### Change in volume per atom and distance to the site's neighbours, calculated for bromine-doped crystals

Using SevenNet-0+D3(BJ) in SevenNet, the change in volume per atom and distance to the site's neighbours were calculated for 8 bromine-doped crystals, and the results are tabulated below.

| crystal | crystal structure | defect | change in volume (%) | mean distance to neighbours (Å) |
|---|---|---|---|---|
| BaCd2TeC | P3m1 | Br-doped, cell of 30 atoms | -0.112 | 3.33 |
| As2Te3 | R-3m | Br-doped, cell of 35 atoms | 0.443 | 3.02 |
| Sn2SeS3 | P3m1 | Br-doped, +1% biaxial strain in the (0001) plane, cell of 24 atoms | 2.166 | 2.85 |
| Ga2In2SeS3 | P3m1 | Br-doped, cell of 32 atoms | 0.907 | 2.77 |
| CsMgCl3 | P6_3/mmc | Br-doped, cell of 30 atoms | 0.878 | 2.70 |
| W3MoS8 | Pmm2 | Br-doped, cell of 24 atoms | 2.198 | 2.62 |
| Zn2SeS | Pmn2_1 | Br-doped, cell of 32 atoms | 1.623 | 2.60 |
| HfSiO4 | I4_1/amd | Br-doped, cell of 36 atoms | 3.876 | 2.45 |

On the whole, the change in volume per atom falls as the distance to the site's neighbours rises. Compare Br-doped Sn2SeS3 with Br-doped CsMgCl3: the distance to the site's neighbours is 2.85 Å against 2.70 Å, so larger for Br-doped Sn2SeS3, while the change in volume per atom of Br-doped Sn2SeS3 is larger, 2.166 % against 0.878 %. The largest change in volume per atom belongs to Br-doped HfSiO4 and the smallest change in volume per atom to Br-doped BaCd2TeC.